For 14 crystals that contain phosphorus, the following table gives the basal-plane Drude plasma energy, basal-plane product of resistivity and mean free path, mean nearest-neighbour distance and formation energy. These values come from calculations with PBEsol, carried out in VASP.

```
crystal           basal-plane Drude plasma energy (eV)  basal-plane product of resistivity and mean free path (×10⁻¹⁶ Ω m²)  mean nearest-neighbour distance (Å)  formation energy (eV/atom)
ReP2 (P6_3/mmc)                                    5.4                                                                 12.5                                2.408                       0.160
CdCuP (P6_3/mmc)                                   4.9                                                                 15.4                                2.484                       0.032
AlWPC (P3m1)                                       4.7                                                                 14.3                                2.103                       0.231
NbAlPC (P3m1)                                      3.7                                                                 20.9                                2.109                      −0.094
TaWMoP3 (P-6)                                      3.5                                                                 20.3                                2.458                      −0.759
TaWMoP3 (R3)                                       4.3                                                                 13.1                                2.460                      −0.741
Mo2AsP (P-6m2)                                     4.9                                                                 12.8                                2.464                      −0.522
BaRu2P2 (I4/mmm)                                   3.6                                                                 21.0                                2.522                      −0.984
Al2AsP (R-3m)                                      5.6                                                                 13.3                                2.548                      −0.299
Al2PN (R-3m)                                       6.3                                                                 11.2                                2.219                      −0.531
YP (rock salt)                                     2.5                                                                 55.3                                2.802                      −1.678
TiNbPC (R3m)                                       3.9                                                                 13.0                                2.263                      −0.891
LaCo2P2 (I4/mmm)                                   3.9                                                                 12.5                                2.371                      −1.084
CrP2 (P6/mmm)                                      7.5                                                                  5.7                                2.437                       0.408
```

Crystals with a larger basal-plane product of resistivity and mean free path tend to have a lower basal-plane Drude plasma energy, although this is a tendency rather than a strict rule. Compare Al2AsP with LaCo2P2: Al2AsP has the larger basal-plane product of resistivity and mean free path, 13.3 ×10⁻¹⁶ Ω m² against 12.5 ×10⁻¹⁶ Ω m², while its basal-plane Drude plasma energy of 5.6 eV is higher than the 3.9 eV of LaCo2P2. A further exception is CdCuP: its basal-plane product of resistivity and mean free path of 15.4 ×10⁻¹⁶ Ω m² is larger than the 13.0 ×10⁻¹⁶ Ω m² of TiNbPC, yet its basal-plane Drude plasma energy, 4.9 eV, is higher than that of TiNbPC, 3.9 eV.